# Density of states near the Fermi level and Fermi velocity of crystals of two elements

The values below are calculated, not measured. They give the density of states near the Fermi level and Fermi velocity of 17 crystals of two elements, from WC runs in GPAW. The structures used here come from an earlier relaxation with r2SCAN. The mean atomic mass is not a calculated result. It follows from the formula.

\begin{tabular}{lrrrr}
\hline
crystal & structure & DOS within 0.2 eV of the Fermi level (states/eV per atom) & mean atomic mass (u) & mean Fermi velocity (×10⁵ m/s) \\
\hline
AuRh3 & Cmmm & 1.716 & 126.43 & 3.1 \\
TiPt & R-3m & 1.340 & 121.47 & 3.3 \\
TiMo & C2/m & 1.192 & 71.91 & 3.4 \\
TiCu & P4/nmm & 0.622 & 55.71 & 3.8 \\
TiMo & R-3m & 1.290 & 71.91 & 4.0 \\
TiMo & CsCl type & 1.765 & 71.91 & 4.2 \\
GeSn & P-3m1 & 0.226 & 95.67 & 4.4 \\
YAg & CsCl type & 0.649 & 98.39 & 5.4 \\
TiGa3 & Cu3Au type & 0.554 & 64.26 & 5.7 \\
AuPt & WC type & 0.514 & 196.03 & 7.2 \\
LuAu & CsCl type & 0.483 & 185.97 & 7.2 \\
InBi & NiAs type & 0.577 & 161.90 & 8.1 \\
AlCu3 & Cu3Au type & 0.304 & 54.41 & 10.3 \\
Cu2Ge & antifluorite & 0.372 & 66.57 & 10.6 \\
CuAg & R-3m & 0.289 & 85.71 & 12.1 \\
AgAu & WC type & 0.288 & 152.42 & 13.0 \\
SnSb & P6/mmm & 0.525 & 120.23 & 13.4 \\
\hline
\end{tabular}

- TiMo (CsCl type) has the highest density of states near the Fermi level in the table, 1.765 states/eV per atom. GeSn has the lowest, 0.226 states/eV per atom.
- In most cases, a crystal with a higher Fermi velocity has a lower density of states near the Fermi level. This is a tendency, not a law.
- Compare SnSb and GeSn: Fermi velocity 13.4 ×10⁵ m/s and 4.4 ×10⁵ m/s, density of states near the Fermi level 0.525 states/eV per atom and 0.226 states/eV per atom. Here the crystal with the higher Fermi velocity has the higher density of states near the Fermi level, against the trend.
- Split the table in two. The 3 crystals that contain molybdenum have a mean density of states near the Fermi level of 1.416 states/eV per atom. The remaining ones average 0.604 states/eV per atom.